Volume per atom, formation energy and density for crystals that contain zirconium

Below are volume per atom, formation energy and density of 11 crystals that contain zirconium. All values were calculated with r2SCAN in VASP 6.6.1.

| crystal | structure | volume per atom (Å³) | formation energy (eV/atom) | density (g/cm³) |
|---|---|---|---|---|
| ZrTiSi2O8 | P321 | 19.368 | -3.155 | 2.310 |
| ZrTiSi4 | C2/m | 15.534 | -0.575 | 4.479 |
| ZrCuAgHgS4 | I-4 | 22.927 | -0.739 | 5.355 |
| Sr3Zr2SnO9 | Cmmm | 14.016 | -3.237 | 5.592 |
| Zr3SiO8 | P-43m | 10.611 | -3.584 | 5.604 |
| Zr3SnO8 | Immm | 12.727 | -3.262 | 5.658 |
| ZrSiGe | F222 | 17.310 | -0.517 | 6.138 |
| Ce3ZrO8 | P4/mmm | 12.762 | -3.737 | 6.935 |
| ZrHfNb2O8 | Amm2 | 10.833 | -3.203 | 7.453 |
| Zr3Hf3C2N4 | Pm | 12.116 | -1.750 | 10.156 |
| ZrHf2CN2 | Pm | 12.011 | -1.763 | 11.250 |

The volume per atom is largest for ZrCuAgHgS4, at 22.927 Å³, and smallest for Zr3SiO8, at 10.611 Å³. Crystals with a larger volume per atom mostly have a lower density.

Ce3ZrO8 does not fit this trend. Its volume per atom is larger than that of Zr3SiO8 (12.762 Å³ against 10.611 Å³), yet its density is higher (6.935 g/cm³ against 5.604 g/cm³). Ce3ZrO8 is denser than Zr3SiO8 because its atoms are heavier on average (53.3 u against 35.8 u). This more than offsets its larger volume per atom. A further exception: ZrSiGe has a larger volume per atom than Sr3Zr2SnO9, 17.310 Å³ against 14.016 Å³, but its density is higher, 6.138 g/cm³ against 5.592 g/cm³. Density is mean atomic mass over volume per atom. For ZrSiGe the volume is larger, but the mass, 64.0 u against 47.2 u for Sr3Zr2SnO9, is larger still. So ZrSiGe is denser. The 3 crystals that contain hafnium have a mean volume per atom of 11.653 Å³, the others one of 15.657 Å³.